**Crystals of space group P-3m1 compared by density and volume per atom**

We calculated the density and volume per atom of 9 crystals of space group P-3m1 with AM05, running the calculations in Quantum ESPRESSO. The table gathers the results. Unlike the other values, the mean atomic mass is simply worked out from the formula of each crystal.

```
crystal,mean atomic mass (u),density (g/cm³),volume per atom (Å³)
Si5Sn,43.2,3.3,21.94
Al3Co2Ru,50.0,7.0,11.89
Al3CoRu2,57.0,7.5,12.57
Al3Pd2,58.8,6.2,15.76
BaAg2O2,77.0,7.6,16.85
BaAg2S2,83.4,6.0,23.02
Al3Pt2,94.2,9.9,15.83
BaCaLi2Bi2,101.5,5.9,28.82
BaAg2Se2,102.2,6.7,25.50
```

A crystal with a larger volume per atom will, more often than not, also have a higher mean atomic mass. The trend breaks for Si5Sn and Al3Pd2: Si5Sn has a larger volume per atom (21.94 Å³, against 15.76 Å³ for Al3Pd2), but the mean atomic mass of Si5Sn is lower, at 43.2 u against 58.8 u. Averaged over the 4 crystals that contain aluminium, the volume per atom is 14.01 Å³, compared with 23.23 Å³ for the remaining crystals. Compare Al3Pd2 and Al3Pt2. Their volume per atom is almost identical (15.76 Å³ and 15.83 Å³), while their mean atomic mass differs clearly (58.8 u and 94.2 u). For volume per atom, the table runs from 11.89 Å³ for Al3Co2Ru up to 28.82 Å³ for BaCaLi2Bi2.